### Calculated density and minimum direct gap of crystals of two elements

This table holds density and minimum direct gap of 10 crystals of two elements, all worked out by calculation in VASP with PBE+D3(BJ).

```
crystal,structure,density (g/cm³),minimum direct gap (eV)
Bi2Se3,R-3m,7.70,0.16
In2O3,R-3c,7.07,1.13
CdI2,P6_3mc,5.72,2.30
SbI3,R-3,5.17,2.01
Ge3N4,P6_3/m,5.07,1.77
WS3,P4/ncc,4.96,0.86
BeI2,Ibam,4.38,3.99
ZnS,P6_3/mmc,3.69,1.61
CaF2,fluorite,3.16,7.49
H2O,C222_1,1.17,5.68
```

At the top of the range in density stands Bi2Se3, with 7.70 g/cm³. At the bottom stands H2O, with 1.17 g/cm³. On the whole, the density is lower where the minimum direct gap is larger. One exception: CdI2 has a larger minimum direct gap than WS3, 2.30 eV against 0.86 eV, but a higher density, 5.72 g/cm³ against 4.96 g/cm³.